# Crystals with the Heusler structure: minimum optical phonon frequency, formation energy, lattice parameter a and maximum zone-centre phonon frequency without LO shift

The numbers below are calculated, not measured: minimum optical phonon frequency, formation energy, lattice parameter a and maximum zone-centre phonon frequency without LO shift for 13 crystals with the Heusler structure, obtained with PET-OMAD-S in UPET.

```
crystal  min. optical phonon at Γ (cm⁻¹)  formation energy (eV/atom)  a (Å)  max. phonon at Γ, no LO shift (cm⁻¹)
YPd2Pb                              66.4                     -0.7058   6.78                                   150
MgZnCd2                             89.1                      0.0042   6.72                                   205
AuPd2Bi                             98.9                     -0.2056   6.57                                   137
HfGaAu2                             86.0                     -0.4347   6.54                                   120
Ta2HgMo                            103.8                      0.2579   6.53                                   178
Ta2CdMo                            101.4                      0.2678   6.52                                   195
MgAg2Au                            110.3                     -0.2250   6.48                                   223
LiIn2Ru                            145.6                     -0.1687   6.43                                   342
LiCd2Ru                            136.0                      0.0916   6.38                                   337
Ta2ZnMo                            103.8                      0.0451   6.36                                   208
TaNbRu2                            133.1                     -0.2291   6.28                                   184
TiGaCu2                            140.1                     -0.2745   5.94                                   243
LiZn2Ru                            176.4                     -0.0908   5.92                                   405
```

- The highest minimum optical phonon frequency in the table belongs to LiZn2Ru (176.4 cm⁻¹). The lowest belongs to YPd2Pb (66.4 cm⁻¹).
- Looking down the columns, crystals with a larger lattice parameter a usually show a lower minimum optical phonon frequency.
- LiIn2Ru and TaNbRu2 go against the trend. The lattice parameter a is larger for LiIn2Ru (6.43 Å versus 6.28 Å), but the minimum optical phonon frequency of LiIn2Ru (145.6 cm⁻¹) is higher than that of TaNbRu2 (133.1 cm⁻¹).
- Along Ta2ZnMo 103.8 cm⁻¹, Ta2CdMo 101.4 cm⁻¹, Ta2HgMo 103.8 cm⁻¹, where only one element changes down a group, the minimum optical phonon frequency is not monotonic.
- Averaged over the 3 crystals that contain lithium, the minimum optical phonon frequency comes to 152.7 cm⁻¹, compared with 103.3 cm⁻¹ for the remaining ones.